Here you find calculated distance to the site's neighbours and density of states near the Fermi level for 10 cadmium-doped crystals. The method is PBE, and the program is VASP 6.6.1.

```
crystal     crystal structure                                                                defect  mean distance to neighbours (Å)  DOS within 0.4 eV of the Fermi level (states/eV per atom)
Al3Ga3PN5                P3m1                                            Cd-doped, cell of 36 atoms                             2.24                                                        0.0
Na3InO2                  Pmmm                                            Cd-doped, cell of 24 atoms                             2.02                                                        0.2
Mg3Au                P6_3/mmc  Cd-doped, −0.8% biaxial strain in the (0001) plane, cell of 32 atoms                             2.97                                                        0.3
Mg2Pt            antifluorite                                            Cd-doped, cell of 24 atoms                             2.77                                                        0.3
Ti6Al16Pt7              Fm-3m                                            Cd-doped, cell of 29 atoms                             2.85                                                        0.4
Ti4AlGeC2               P-6m2  Cd-doped, −1.2% biaxial strain in the (0001) plane, cell of 32 atoms                             2.99                                                        0.4
La2Mg17              P6_3/mmc                                            Cd-doped, cell of 38 atoms                             3.23                                                        0.5
PdBi                NiAs type                                            Cd-doped, cell of 32 atoms                             2.85                                                        0.5
LiPdPt6                P4/mmm                                            Cd-doped, cell of 32 atoms                             2.82                                                        1.1
La3Sn              Cu3Au type                                            Cd-doped, cell of 32 atoms                             3.61                                                        1.2
```

Compare the density of states near the Fermi level and distance to the site's neighbours columns. Mostly, where the density of states near the Fermi level is higher, the distance to the site's neighbours is larger too. The trend is not strict. For Cd-doped LiPdPt6 the density of states near the Fermi level is 1.1 states/eV per atom, for Cd-doped Ti4AlGeC2 it is 0.4 states/eV per atom. So Cd-doped LiPdPt6 has the higher density of states near the Fermi level. But the distance to the site's neighbours of Cd-doped LiPdPt6 (2.82 Å) is smaller than that of Cd-doped Ti4AlGeC2 (2.99 Å). The density of states near the Fermi level spans from 0.0 states/eV per atom for Cd-doped Al3Ga3PN5 to 1.2 states/eV per atom for Cd-doped La3Sn.